Crystals of three elements: minimum direct gap and effective electron mass

Listed below are 15 crystals of three elements together with their minimum direct gap and effective electron mass. The values come from revPBE calculations performed in FLEUR. The geometries were taken from an earlier relaxation performed with PBE. The mean atomic mass given in the table is derived from the composition alone.

| crystal | minimum direct gap (eV) | electron mass (mₑ) | mean atomic mass (u) |
|---|---|---|---|
| Li8SeS3 (Pm-3m) | 3.209 | 0.4 | 19 |
| NaAlO2 (R-3m) | 4.909 | 0.4 | 20 |
| Li8Se3O (Pm-3m) | 2.543 | 0.4 | 26 |
| CaClF (P4/nmm) | 5.787 | 0.7 | 32 |
| Li8Te3O (Pm-3m) | 1.743 | 0.4 | 38 |
| AlInO3 (R3c) | 2.352 | 0.3 | 38 |
| CaCdF4 (P4/mmm) | 4.448 | 0.5 | 38 |
| Al2AsP (R3m) | 2.194 | 0.3 | 40 |
| ScInO3 (R3c) | 2.779 | 0.4 | 42 |
| Na4Br3Cl (Pm-3m) | 4.527 | 0.4 | 46 |
| Rb2PdCl6 (Fm-3m) | 1.365 | 0.9 | 54 |
| BaSnO3 (cubic perovskite) | 0.947 | 0.1 | 61 |
| Cs2PdCl6 (Fm-3m) | 1.509 | 1.2 | 65 |
| In3I2Br (P-6m2) | 1.167 | 0.2 | 113 |
| HfPtSi (half-Heusler) | 2.173 | 1.1 | 134 |

The minimum direct gaps range from 0.947 eV for BaSnO3 to 5.787 eV for CaClF. Crystals with a larger minimum direct gap tend to have a lower mean atomic mass, although the trend is not without exceptions. A case that does not fit is the comparison of Na4Br3Cl (minimum direct gap 4.527 eV, mean atomic mass 46 u) with Li8Se3O (minimum direct gap 2.543 eV, mean atomic mass 26 u), where the larger minimum direct gap is accompanied by a higher mean atomic mass.